**Computed minimum direct gap, electron affinity and ionisation energy for a set of films that contain silicon**

Listed below are the minimum direct gap, electron affinity and ionisation energy of 8 films that contain silicon, each computed at the PBE0@PBE level with GPAW. The geometries used here were taken from earlier relaxations with r2SCAN.

```
crystal	crystal structure	film	minimum direct gap (eV)	electron affinity (eV)	ionisation energy (eV)
SiGeO4(100)	Cmmm	15.3 Å	5.6	4.10	9.74
SnSiO4(010)	P2_12_12	4.9 Å	5.6	4.18	9.74
ZrSiO4(110)	I4_1/amd	9.4 Å	7.1	2.38	9.45
Li2SiO3(110)	Cmc2_1	4.7 Å	6.2	1.13	7.31
SiC(110)	zinc blende	6.2 Å, H-capped	4.1	2.03	6.13
Si3Sn(110)	C2/m	7.7 Å, H-capped	3.6	2.76	5.65
SiGe5(010)	Imm2	6.1 Å, H-capped	2.8	2.64	5.34
SiGe(100)	Ama2	7.8 Å, H-capped	2.4	2.82	5.25
```

With 7.1 eV, ZrSiO4(110) showed the largest minimum direct gap of all entries. At the other end, the minimum direct gap of SiGe(100) was 2.4 eV. In most cases, a higher ionisation energy was accompanied by a larger minimum direct gap.

The trend was broken by SiGeO4(100) and ZrSiO4(110): although the ionisation energy was higher for SiGeO4(100) (9.74 eV) than for ZrSiO4(110) (9.45 eV), the minimum direct gap of SiGeO4(100) was smaller, at 5.6 eV against 7.1 eV. A mean minimum direct gap of 6.1 eV was found for the 4 crystals that contain oxygen, against 3.2 eV for the others.